For this report, 13 films with (11-20) faces were studied. Their band gap, ionisation energy and electron affinity, as calculated with RPBE in SIESTA, are shown in the table. Before these calculations, the crystal structures were relaxed with PBEsol, which is another method.

```
crystal           crystal structure   film  band gap (eV)  ionisation energy (eV)  electron affinity (eV)
GaInN2(11-20)                  P3m1  5.0 Å           0.74                   4.948                    4.21
ZnHg4Se5(11-20)                 R3m  8.5 Å           1.13                   5.176                    4.05
ZnHgSeS(11-20)                 P3m1  8.1 Å           1.70                   5.744                    4.04
TaCuO3(11-20)                  R-3c  7.8 Å           1.40                   5.394                    4.00
Cd3Se2S(11-20)                P-3m1  3.9 Å           1.17                   5.075                    3.91
GaInAs2(11-20)                  R3m  8.3 Å           1.23                   4.766                    3.54
ZnSiN2(11-20)                  R-3m  5.6 Å           1.45                   4.943                    3.50
CdHgTeSe(11-20)                 R3m  4.5 Å           1.87                   5.250                    3.38
In4AsP2N(11-20)                 R3m  4.0 Å           1.80                   5.155                    3.36
LiGaTe2(11-20)                  R3m  4.3 Å           2.35                   5.672                    3.32
MgCd3Se3S(11-20)                R3m  4.2 Å           2.57                   5.880                    3.31
MgZn3S4(11-20)                 P3m1  3.8 Å           3.78                   6.381                    2.60
NaScO2(11-20)                  R-3m  6.3 Å           3.39                   4.191                    0.80
```

- On the whole, the band gap tends to be smaller where the electron affinity is larger.
- ZnHgSeS(11-20) and GaInAs2(11-20) go against this tendency. ZnHgSeS(11-20) has the larger electron affinity of the two (4.04 eV against 3.54 eV), but its band gap (1.70 eV) is larger than that of GaInAs2(11-20) (1.23 eV).
- The mean band gap is 1.26 eV for the 3 crystals that contain indium and 2.08 eV for the others.